**Gap between filled and empty levels and change in volume per atom across indium-doped crystals that contain arsenic**

Below are calculated gap between filled and empty levels and change in volume per atom for 9 indium-doped crystals that contain arsenic. Method: PBE, program: GPAW.

| crystal | crystal structure | defect | gap between filled and empty levels (eV) | change in volume (%) |
|---|---|---|---|---|
| AlGaSbAs | P3m1 | In-doped, cell of 36 atoms | 0.000 | 1.104 |
| BeSnAs2 | R3m | In-doped, cell of 28 atoms | 0.000 | -0.150 |
| Ga3SbAs2 | I-4m2 | In-doped, cell of 30 atoms | 0.000 | 1.317 |
| Li4Zn4As3P | P-43m | In-doped, cell of 24 atoms | 0.000 | 4.677 |
| Ga2SbAs | P-4m2 | In-doped, cell of 32 atoms | 0.034 | 1.244 |
| AlGa4As5 | R3m | In-doped, cell of 30 atoms | 0.309 | 1.371 |
| Ga2AsP | R3m | In-doped, cell of 32 atoms | 0.502 | 1.415 |
| Al2GaAs3 | P3m1 | In-doped, cell of 48 atoms | 0.836 | 0.863 |
| Al5GaAs6 | P3m1 | In-doped, cell of 36 atoms | 1.076 | 1.184 |

Mean gap between filled and empty levels: 0.555 eV for the 4 crystals that contain aluminium, 0.107 eV for all others. Change in volume per atom and gap between filled and empty levels don't follow each other in any obvious way here.